### Fermi velocity and density of states near the Fermi level of crystals of two elements

The table lists the calculated Fermi velocity and density of states near the Fermi level of 16 crystals of two elements, obtained with PBEsol in FLEUR MaX-R8.1. The crystal structures were relaxed beforehand with r2SCAN. The column for mean atomic mass reflects the formula alone, not the calculations.

```
crystal     structure  mean Fermi velocity (×10⁵ m/s)  DOS within 0.2 eV of the Fermi level (states/eV per atom)  mean atomic mass (u)
YAl3       Cu3Au type                           7.731                                                      0.316                 42.46
VCo3       Cu3Au type                           2.771                                                      0.861                 56.94
ScCu3          I4/mmm                           5.001                                                      0.458                 58.90
Ru2N             R-3m                           4.342                                                      1.061                 72.05
GaAg        CsCl type                          11.630                                                      0.362                 88.80
Mn3Pb      Cu3Au type                           2.334                                                      1.391                 93.00
InAs        rock salt                           8.330                                                      0.576                 94.87
GeSb        CsCl type                          14.196                                                      0.531                 97.19
Ag3As            Pmm2                           7.197                                                      0.320                 99.63
Ga2Pt    antifluorite                          10.476                                                      0.387                111.51
TiAu           P4/nmm                           3.957                                                      0.526                122.42
TaMo        CsCl type                           7.570                                                      0.635                138.45
Au3Si           Fm-3m                          11.597                                                      0.184                154.75
Hf2Ag          I4/mmm                           4.552                                                      0.424                154.95
NiPt3      Cu3Au type                           2.919                                                      1.616                160.98
CuPt3            Cmmm                           4.957                                                      0.842                162.20
```

- Of the crystals listed, NiPt3 has the highest density of states near the Fermi level (1.616 states/eV per atom) and Au3Si the lowest density of states near the Fermi level (0.184 states/eV per atom).
- In most cases the density of states near the Fermi level is lower where the Fermi velocity is higher.
- The tendency does not hold for GeSb and Ag3As: the Fermi velocity of GeSb is higher (14.196 ×10⁵ m/s against 7.197 ×10⁵ m/s), while its density of states near the Fermi level is higher (0.531 states/eV per atom against 0.320 states/eV per atom).
- The tendency likewise fails for InAs and Hf2Ag, since InAs combines the higher Fermi velocity, 8.330 ×10⁵ m/s against 4.552 ×10⁵ m/s, with a higher density of states near the Fermi level, 0.576 states/eV per atom against 0.424 states/eV per atom.
- The density of states near the Fermi level averages 0.948 states/eV per atom among the 3 crystals that contain platinum and 0.588 states/eV per atom among the rest.